This table lists the outward shift of the neighbours, defect formation energy and maximum shift of a host atom of 8 zinc vacancies in crystals that contain tellurium, as calculated with r2SCAN in the unnamed code.

| crystal | crystal structure | defect | mean outward shift of neighbours (Å) | defect formation energy (eV) | max. shift of a host atom (Å) |
|---|---|---|---|---|---|
| Zn3Cd2Te2S3 | R3m | Zn vacancy (site 2 of 3), cell of 29 atoms | 0.15 | 3.50 | 0.282 |
| Zn5CdTeSe5 | Cm | Zn vacancy (site 3 of 5), cell of 35 atoms | -0.08 | 3.50 | 0.199 |
| Zn3TeSeS | P3m1 | Zn vacancy (next to 1 S and 3 Se), cell of 35 atoms | -0.05 | 3.33 | 0.163 |
| MgZn6Te7 | R3m | Zn vacancy (site 5 of 6), cell of 41 atoms | -0.13 | 2.69 | 0.142 |
| Zn2Hg3Te4Se | R3m | Zn vacancy (next to 4 Te), cell of 29 atoms | -0.12 | 2.09 | 0.289 |
| ZnCdTe2 | Cm | Zn vacancy (site 1 of 2), cell of 31 atoms | -0.12 | 2.72 | 0.174 |
| MgZnTe2 | R3m | Zn vacancy (site 1 of 2), cell of 31 atoms | -0.02 | 2.89 | 0.130 |
| ZnHg2Te3 | Cm | Zn vacancy (site 2 of 2), cell of 23 atoms | -0.13 | 2.11 | 0.226 |

Of all entries, the Zn vacancy in Zn2Hg3Te4Se has the largest maximum shift of a host atom, at 0.289 Å, and the Zn vacancy in MgZnTe2 the smallest, at 0.130 Å. No clear relation between maximum shift of a host atom and defect formation energy can be seen in this table. The defects are neutral, and their energies are for atoms exchanged with the pure elements.